Crystals with the hcp structure: calculated c/a ratio, lattice parameter a and density

What follows is a table of 8 crystals with the hcp structure with their c/a ratio, lattice parameter a and density, each value calculated with PBEsol in the unnamed code.

```
crystal,c/a,a (Å),density (g/cm³)
Y,1.552,3.60,4.71
Be,1.574,2.26,1.91
Hf,1.583,3.16,13.72
Co,1.615,2.46,9.43
Mg,1.638,3.17,1.79
Ni,1.642,2.45,9.34
Pt,1.720,2.73,21.40
Zn,1.767,2.64,7.75
```

I looked for a link between the lattice parameter a and the c/a ratio, but within this table there is none that stands out. The largest lattice parameter a belongs to Y and the smallest lattice parameter a belongs to Be, with values of 3.60 Å and 2.26 Å.